### Computed lattice parameter a and minimum direct gap for a set of crystals of space group R3m that contain sulfur

For 8 crystals of space group R3m that contain sulfur, the lattice parameter a and minimum direct gap were computed with optB88-vdW. The program used was CP2K 2026.2. The table summarises the results.

```
crystal     a (Å)  minimum direct gap (eV)
HfSeS       3.603                      1.1
WTeS        3.399                      1.4
WS2         3.192                      1.8
MoS2        3.210                      1.6
MoSeS       3.283                      1.5
InS         3.929                      0.5
WSeS        3.269                      1.7
GeSb2Te2S2  4.156                      0.6
```

When we compare lattice parameter a and minimum direct gap, we find that they tend to move in opposite directions: a larger lattice parameter a mostly goes with a smaller minimum direct gap. Not every crystal fits this picture. For WSeS the lattice parameter a is 3.269 Å, which is larger than the 3.210 Å of MoS2, but for MoS2 the minimum direct gap is 1.6 eV, and that of WSeS, 1.7 eV, is larger. Of the crystals in the table, GeSb2Te2S2 has the largest lattice parameter a, 4.156 Å, and WS2 has the smallest, 3.192 Å. Averaged over the 3 crystals that contain tungsten, the lattice parameter a comes to 3.287 Å, compared with 3.636 Å for the others.